For 19 crystals that contain tantalum, the elastic constant C11, minimum optical phonon frequency and shear modulus were calculated with PBEsol, using Quantum ESPRESSO. The table collects the results.

| crystal | structure | C11 (GPa) | min. optical phonon at Γ (cm⁻¹) | shear modulus (GPa) |
|---|---|---|---|---|
| TaV2N3 | P-6m2 | 651.04 | 179.05 | 261 |
| Ta2VN3 | R32 | 646.73 | 229.94 | 249 |
| TiTaC2 | R-3m | 596.98 | 193.16 | 223 |
| TiTaNbC3 | I4mm | 600.48 | 165.46 | 221 |
| ZrTaC2 | R-3m | 551.49 | 153.38 | 206 |
| Hf2TaC2N | P-3m1 | 551.17 | 108.65 | 204 |
| TaWN | P4/nmm | 614.37 | 111.38 | 191 |
| TaAlFe2 | Heusler | 439.57 | 216.03 | 150 |
| TaRe2 | CdI2 type | 524.29 | 128.45 | 142 |
| KTaO3 | cubic perovskite | 454.43 | 87.05 | 130 |
| TaNbC2 | P-6m2 | 507.10 | 120.06 | 127 |
| Sr2TaGaO6 | Fm-3m | 301.42 | −114.82 | 99 |
| LiTaO3 | R3c | 232.94 | 140.96 | 91 |
| TaIrSn | half-Heusler | 295.34 | 160.87 | 80 |
| TaRuP | half-Heusler | 291.30 | 220.52 | 72 |
| TaRuAs | half-Heusler | 282.42 | 180.65 | 71 |
| TaPd3 | Cu3Au type | 319.90 | 112.15 | 60 |
| LiTaTe2 | P6_3/mmc | 119.13 | 31.87 | 37 |
| Ta3AlC | Pm-3m | 254.84 | 133.60 | 16 |

The shear modulus ranges from 16 GPa for Ta3AlC to 261 GPa for TaV2N3. Crystals with a higher elastic constant C11 mostly have a higher shear modulus as well. Compare TaPd3 with LiTaO3: a higher elastic constant C11 for TaPd3 (319.90 GPa against 232.94 GPa) comes with a lower shear modulus (60 GPa against 91 GPa).

Read the negative frequencies in this table as imaginary ones. An imaginary phonon frequency signals that the structure is not stable in its present form.